The table below lists the band gaps of 17 crystals that contain magnesium, calculated with RPBE in VASP. The geometries are taken from an earlier relaxation carried out with PBE. Unlike the other columns, the mean atomic mass comes from the formula alone and not from the calculations.

| crystal | mean atomic mass (u) | band gap (eV) |
|---|---|---|
| Mg2Sn2As3 (R3m) | 73.0 | 0.000 |
| MgMnGe (P4/nmm) | 50.6 | 0.000 |
| MgNb2O6 (P4_2/mnm) | 34.0 | 2.193 |
| SrMgO2 (Pnma) | 36.0 | 3.643 |
| MgCuAs (P4/nmm) | 54.3 | 0.000 |
| Mg2TiGeO6 (R3) | 26.5 | 3.192 |
| MgZnSeS (P3m1) | 50.2 | 2.057 |
| MgZnGe2O4 (Cmmm) | 37.4 | 0.000 |
| MgNb2Se6 (P4_2/mnm) | 76.0 | 0.000 |
| Sr3MgNb2O9 (P-3m1) | 41.1 | 2.783 |
| MgTiTlAg (F-43m) | 96.1 | 0.000 |
| Mg2SiO4 (I4/mmm) | 20.1 | 3.653 |
| MgZnIN (R3m) | 57.6 | 0.000 |
| Mg3ZnO4 (Cmmm) | 25.3 | 3.247 |
| Mg2TiSiO6 (R3) | 22.1 | 3.384 |
| Mg4Ti2SiGeO12 (R3) | 24.3 | 3.273 |
| Mg2ZnGeO4 (P2/m) | 31.3 | 1.679 |

On the whole, the band gap runs against the mean atomic mass. Where the mean atomic mass is higher, the band gap is usually smaller. Among the crystals that break the pattern are SrMgO2 and Mg2TiGeO6, where a higher mean atomic mass for SrMgO2 (36.0 u against 26.5 u) goes with a larger band gap (3.643 eV against 3.192 eV). The 10 crystals that contain oxygen have a mean band gap of 2.705 eV, while the remaining ones average 0.294 eV. The crystals MgMnGe and MgZnSeS have nearly the same mean atomic mass, 50.6 u and 50.2 u, but their band gap differs clearly, at 0.000 eV and 2.057 eV.